## Computed formation energy and mean nearest-neighbour distance of selected crystals that contain hafnium

We computed the formation energy and mean nearest-neighbour distance of 11 crystals that contain hafnium with PBEsol in the unnamed plane-wave code. The values are listed below.

```
crystal               formation energy (eV/atom)  mean nearest-neighbour distance (Å)
HfPt3 (P6_3/mmc)                          −1.097                                 2.80
HfSi2 (fluorite)                           0.207                                 2.68
HfTi3Si4 (Pmmm)                           −0.583                                 2.62
Hf4WSi5 (R-3m)                            −0.394                                 2.60
HfTi3Se8 (Cm)                             −0.988                                 2.47
LiHf4CuS8 (F-43m)                         −1.482                                 2.36
HfTi3N4 (P-6m2)                           −1.793                                 2.14
HfTi3CN3 (Amm2)                           −1.676                                 2.13
Hf2Ti2VN5 (Imm2)                          −1.708                                 2.13
ZrHf2SnPb4O12 (Amm2)                      −2.281                                 2.13
Hf2CO (R3m)                               −1.377                                 2.10
```

Looking down the table, one sees that the formation energy mostly follows the mean nearest-neighbour distance: crystals with a larger mean nearest-neighbour distance usually have a higher formation energy. A comparison of HfTi3N4 with Hf2CO runs against this tendency: HfTi3N4 has a larger mean nearest-neighbour distance (2.14 Å against 2.10 Å), and yet its formation energy, −1.793 eV/atom, is lower than the −1.377 eV/atom of Hf2CO. Among the crystals in the table, HfPt3 has the largest mean nearest-neighbour distance (2.80 Å) and Hf2CO has the smallest mean nearest-neighbour distance (2.10 Å).